**The change in volume per atom and distance to the site's neighbours of selected nickel-doped crystals, as calculated**

What follows is a table of change in volume per atom and distance to the site's neighbours for 14 nickel-doped crystals, computed with VASP at the PBE level.

| crystal | crystal structure | defect | change in volume (%) | mean distance to neighbours (Å) |
|---|---|---|---|---|
| SrSnO3 | cubic perovskite | Ni-doped, cell of 40 atoms | -2.469 | 1.95 |
| BaZrO3 | cubic perovskite | Ni-doped, cell of 40 atoms | -2.620 | 2.01 |
| LiAgF2 | P3m1 | Ni-doped, cell of 36 atoms | -0.264 | 2.01 |
| ZnFe2O4 | I4_1/amd | Ni-doped, cell of 28 atoms | -2.100 | 2.05 |
| Li2NbSbO6 | R3 | Ni-doped, cell of 40 atoms | 1.127 | 2.09 |
| CoP3 | Im-3 | Ni-doped, cell of 32 atoms | 0.516 | 2.27 |
| CoSi2 | fluorite | Ni-doped, cell of 24 atoms | 0.336 | 2.35 |
| Be2Cu | cubic Laves | Ni-doped, cell of 24 atoms | -0.877 | 2.49 |
| Al2CoRh | P4/mmm | Ni-doped, cell of 32 atoms | -0.644 | 2.51 |
| ZnBe4Pd | F-43m | Ni-doped, cell of 24 atoms | -1.523 | 2.54 |
| Al2Ir | P4/mmm | Ni-doped, cell of 24 atoms | -1.062 | 2.57 |
| TlCu2Te2 | I4/mmm | Ni-doped, cell of 25 atoms | -0.746 | 2.69 |
| Al2Si | I4/mmm | Ni-doped, cell of 27 atoms | -0.103 | 2.76 |
| LiPt2Sn | P6_3/mmc | Ni-doped, cell of 32 atoms | -0.716 | 3.05 |

Among the crystals listed, the largest distance to the site's neighbours belongs to Ni-doped LiPt2Sn (3.05 Å) and the smallest distance to the site's neighbours to Ni-doped SrSnO3 (1.95 Å). No clear trend connects the distance to the site's neighbours with the change in volume per atom here. For the 4 crystals that contain oxygen, the mean distance to the site's neighbours comes to 2.02 Å, against 2.52 Å for the other entries. The distance to the site's neighbours hardly separates Ni-doped LiAgF2 (2.01 Å) from Ni-doped ZnFe2O4 (2.05 Å), while the change in volume per atom does: -0.264 % against -2.100 %.